Results for point defects in crystals that contain magnesium: distance to the site's neighbours, maximum gap near the Fermi level and change in volume per atom

This table contains distance to the site's neighbours, maximum gap near the Fermi level and change in volume per atom of 7 point defects in crystals that contain magnesium, computed at the PBEsol level with VASP.

| crystal | crystal structure | defect | mean distance to neighbours (Å) | max. gap near the Fermi level (eV) | change in volume (%) |
|---|---|---|---|---|---|
| MgZnTe2 | P3m1 | N-doped, cell of 36 atoms | 1.99 | 1.388 | -4.99 |
| MgZn3O4 | P3m1 | Cu-doped, cell of 32 atoms | 1.98 | 0.544 | -0.16 |
| MgZn2CdO4 | Amm2 | Mn-doped, cell of 32 atoms | 2.01 | 0.335 | 0.30 |
| Mg2AsCl | P3m1 | Si-doped, −1.2% biaxial strain in the (0001) plane, cell of 36 atoms | 2.60 | 0.770 | 0.69 |
| Mg2C3 | Pnnm | 16.7% O | 2.00 | 0.792 | 1.11 |
| MgZnO2 | R-3m | Ga-doped, cell of 32 atoms | 2.07 | 1.915 | 1.52 |
| MgZn4BeSe6 | P3m1 | Sb-doped, cell of 36 atoms | 2.82 | 1.045 | 2.00 |

Where the change in volume per atom is larger, the distance to the site's neighbours is usually larger too. Not all crystals follow this pattern. For Cu-doped MgZn3O4, the change in volume per atom is -0.16 % and thus larger than the -4.99 % of N-doped MgZnTe2, while the distance to the site's neighbours of Cu-doped MgZn3O4 (1.98 Å) is smaller than that of N-doped MgZnTe2 (1.99 Å). The distance to the site's neighbours is largest for Sb-doped MgZn4BeSe6 and smallest for Cu-doped MgZn3O4, with values of 2.82 Å and 1.98 Å respectively. Among the listed crystals, 3 contain oxygen. Their mean distance to the site's neighbours is 2.02 Å, compared with 2.35 Å for the rest.